# Computed values of mean nearest-neighbour distance and density for crystals that contain nickel

The following table contains the mean nearest-neighbour distance and density of 17 crystals that contain nickel. All values are calculated, using r2SCAN in VASP.

| crystal | structure | mean nearest-neighbour distance (Å) | density (g/cm³) |
|---|---|---|---|
| NiPd3Pt2Ge3 | Pm | 2.4527 | 12.38 |
| Ta2Ni5Pd5 | Pmmm | 2.6215 | 12.19 |
| Ta3NbNi8 | P3m1 | 2.4839 | 12.11 |
| CoNiPt2Ge4 | Pm | 2.3829 | 11.26 |
| NiPdPt2Si4 | Pm | 2.3739 | 9.72 |
| In2NiCu4Ag | Pm | 2.5970 | 9.38 |
| NbNi3 | I4/mmm | 2.5492 | 9.26 |
| Ni3PdRu4Si4 | Pm | 2.3625 | 8.93 |
| Ni3PtSi3Ge | Pm | 2.3057 | 8.38 |
| NiPdSi | Amm2 | 2.3383 | 8.38 |
| Ni4SiGe | P-6m2 | 2.3269 | 8.36 |
| Ti3Ni4 | R-3 | 2.4318 | 6.98 |
| La7Ni3 | P6_3mc | 2.8482 | 6.72 |
| Ti2Ni2SiGe | P2_1/m | 2.4069 | 6.50 |
| LaNiSi | I4_1md | 2.5968 | 6.13 |
| CoNi3Si4 | Pm | 2.2583 | 6.11 |
| Ti3NiSi4 | Pm | 2.4191 | 4.64 |

Within this set, the mean nearest-neighbour distance shows no evident dependence on the density. The largest mean nearest-neighbour distance in the table belongs to La7Ni3, at 2.8482 Å. The smallest belongs to CoNi3Si4, at 2.2583 Å.